In the following table, 13 films with (001) faces are compared by their mean nearest-neighbour distance, ionisation energy and surface energy, as calculated with PBEsol in SIESTA.

```
crystal      crystal structure    film  mean nearest-neighbour distance (Å)  ionisation energy (eV)  surface energy (J/m²)
AgCl(001)            rock salt  21.8 Å                                2.711                   5.455                    0.2
CaBr2(001)              rutile   6.6 Å                                2.777                   5.818                    0.4
NaCl(001)            rock salt  14.0 Å                                2.790                   6.540                    0.2
NaF(001)             rock salt   6.9 Å                                2.315                   6.675                    0.3
KF(001)              rock salt   8.1 Å                                2.623                   5.791                    0.3
CsClO4(001)              F-43m  16.2 Å                                1.778                   6.956                    0.1
CsReO4(001)           I4_1/amd   7.3 Å                                1.949                   7.000                    0.2
Ta2O5(001)                C2/c  13.4 Å                                1.877                   8.289                    1.8
ScN(001)             rock salt   6.8 Å                                2.184                   3.271                    1.5
SnO2(001)               rutile   9.6 Å                                2.034                   6.488                    1.9
ScTaO4(001)               P2/c   7.6 Å                                1.921                   6.297                    1.6
BaSe(001)            rock salt   9.8 Å                                3.235                   3.902                    0.4
LaNbO4(001)             I4_1/a  11.7 Å                                1.960                   6.707                    0.8
```

- Across the table, the mean nearest-neighbour distance is usually smaller where the ionisation energy is higher.
- The tendency does not hold for NaCl(001) and ScN(001): NaCl(001) has the higher ionisation energy of the two, 6.540 eV against 3.271 eV, but its mean nearest-neighbour distance, 2.790 Å, is larger than that of ScN(001), 2.184 Å.
- A further exception is NaF(001), whose ionisation energy of 6.675 eV is higher than the 6.297 eV of ScTaO4(001), yet whose mean nearest-neighbour distance of 2.315 Å is larger than that of ScTaO4(001) (1.921 Å).
- Of the crystals listed, Ta2O5(001) has the highest ionisation energy, at 8.289 eV, and ScN(001) has the lowest, at 3.271 eV.
- Although the ionisation energy of NaCl(001) (6.540 eV) is close to that of SnO2(001) (6.488 eV), the two crystals differ markedly in mean nearest-neighbour distance, with 2.790 Å and 2.034 Å.